Below are 15 crystals of space group Immm. For each, longitudinal speed of sound, bulk modulus and transverse speed of sound were computed with SevenNet-0 in SevenNet 0.13.0.

| crystal | longitudinal speed of sound (km/s) | bulk modulus (GPa) | transverse speed of sound (km/s) |
|---|---|---|---|
| Sc4GaN5 | 8.66 | 206.4 | 4.877 |
| Hf2TiC3 | 6.63 | 254.2 | 3.801 |
| ZrNb2O6 | 6.76 | 204.0 | 3.185 |
| Ti4WN5 | 7.57 | 301.4 | 3.646 |
| Ti5CN4 | 9.65 | 285.4 | 5.400 |
| Sc4InN5 | 7.87 | 189.1 | 4.347 |
| TaNbAl2O8 | 7.60 | 205.8 | 4.166 |
| Fe2NiCu2 | 5.00 | 155.8 | 2.279 |
| HfSiSn2O8 | 6.71 | 193.8 | 3.558 |
| LuTa2AlO8 | 6.03 | 178.9 | 3.270 |
| W2MoSi6 | 5.90 | 215.8 | 2.677 |
| Mn5CoSn6 | 4.16 | 80.6 | 2.268 |
| Sc4AlN5 | 9.27 | 211.8 | 5.173 |
| Hf2TiO6 | 6.21 | 232.7 | 3.051 |
| Sr3LaBi2 | 2.53 | 24.8 | 1.254 |

The highest longitudinal speed of sound belongs to Ti5CN4 (9.65 km/s), and the lowest longitudinal speed of sound to Sr3LaBi2 (2.53 km/s). Longitudinal speed of sound and transverse speed of sound go together, as a rule. A higher longitudinal speed of sound mostly comes with a higher transverse speed of sound. Compare ZrNb2O6 with Hf2TiC3. The longitudinal speed of sound is 6.76 km/s for ZrNb2O6 and 6.63 km/s for Hf2TiC3. The transverse speed of sound is 3.185 km/s and 3.801 km/s. So ZrNb2O6 has the higher longitudinal speed of sound and yet the lower transverse speed of sound. Split the table. The 5 crystals that contain nitrogen average 8.60 km/s in longitudinal speed of sound, the remaining ones 5.75 km/s. Going down a group gives Sc4AlN5 9.27 km/s, Sc4GaN5 8.66 km/s, Sc4InN5 7.87 km/s. The longitudinal speed of sound goes down every time.